For 12 crystals that contain scandium, the table shows mean nearest-neighbour distance and band gap. These are results of r2SCAN+rVV10 calculations run in VASP. The mean atomic mass comes from the formula, not from the calculations.

\begin{tabular}{lrrr}
\hline
crystal & mean nearest-neighbour distance (Å) & band gap (eV) & mean atomic mass (u) \\
\hline
KScRu2O6 (P4/mmm) & 2.0633 & 0.00 & 38 \\
ScNi (CsCl type) & 2.7203 & 0.00 & 52 \\
Mg2Sc6N (Fm-3m) & 2.4405 & 0.00 & 37 \\
ScNiGe (P-62m) & 2.5584 & 0.00 & 59 \\
ScNi2 (cubic Laves) & 2.5553 & 0.00 & 54 \\
Lu3ScSb4 (Pm-3m) & 3.0066 & 0.00 & 132 \\
ScPt (CsCl type) & 2.8391 & 0.00 & 120 \\
ScPdSn (half-Heusler) & 2.7524 & 0.00 & 90 \\
YScN2 (P4/mmm) & 2.3528 & 0.41 & 40 \\
YScAl2N4 (Pmmm) & 2.1811 & 1.20 & 30 \\
CsKScAgCl6 (F-43m) & 2.7321 & 3.53 & 54 \\
NaScO2 (R-3m) & 2.1998 & 4.54 & 25 \\
\hline
\end{tabular}

On the whole, the mean nearest-neighbour distance is larger where the mean atomic mass is higher. KScRu2O6 goes against this. Its mean atomic mass is higher than that of NaScO2 (38 u against 25 u), yet its mean nearest-neighbour distance is smaller (2.0633 Å against 2.1998 Å). Of the crystals listed, Lu3ScSb4 has the largest mean nearest-neighbour distance (3.0066 Å). The smallest belongs to KScRu2O6 (2.0633 Å).